Outward shift of the neighbours, maximum shift of a host atom and defect formation energy across point defects in crystals that contain selenium

For 10 point defects in crystals that contain selenium I calculated the outward shift of the neighbours, maximum shift of a host atom and defect formation energy with rVV10, using the unnamed code. The results are in the table below.

| crystal | crystal structure | defect | mean outward shift of neighbours (Å) | max. shift of a host atom (Å) | defect formation energy (eV) |
|---|---|---|---|---|---|
| Ge3SnTeSe3 | Pm | Sn vacancy, cell of 31 atoms | -0.034 | 0.309 | 1.517 |
| Pt5Te2Se8 | P-3m1 | Se vacancy (site 4 of 4), cell of 44 atoms | -0.006 | 0.135 | 1.734 |
| GeSb2Te2Se2 | R3m | Sb vacancy (next to 6 Se), cell of 27 atoms | 0.065 | 0.392 | 1.293 |
| PdSeS | P2_1/c | Se-on-Pd antisite (site 1 of 2), cell of 24 atoms | 0.180 | 0.218 | 1.508 |
| PdSe2 | Pbca | Pd-on-Se antisite, cell of 24 atoms | 0.034 | 0.159 | 0.444 |
| TaSn2Se4S2 | P3m1 | Se vacancy (site 3 of 4), cell of 35 atoms | -0.008 | 0.686 | 0.969 |
| Ge4Se3S | Pm | Ge vacancy (site 4 of 4), cell of 31 atoms | 0.049 | 0.244 | 1.725 |
| WMoSe4 | Pmma | Se vacancy (next to 1 Mo and 2 W), cell of 23 atoms | -0.073 | 0.086 | 2.922 |
| Zr2Hf3Se7S3 | P3m1 | Se-on-S antisite (site 3 of 3), cell of 45 atoms | 0.048 | 0.054 | 0.620 |
| WMo3Te4Se4 | P3m1 | Te vacancy (site 3 of 4), cell of 35 atoms | 0.128 | 0.241 | 2.105 |

I see no clear relation between outward shift of the neighbours and defect formation energy in this table. Defect formation energy ranges from 0.444 eV for the Pd-on-Se antisite in PdSe2 up to 2.922 eV for the Se vacancy in WMoSe4. Defect energies are for neutral defects, with atoms exchanged with the pure elements.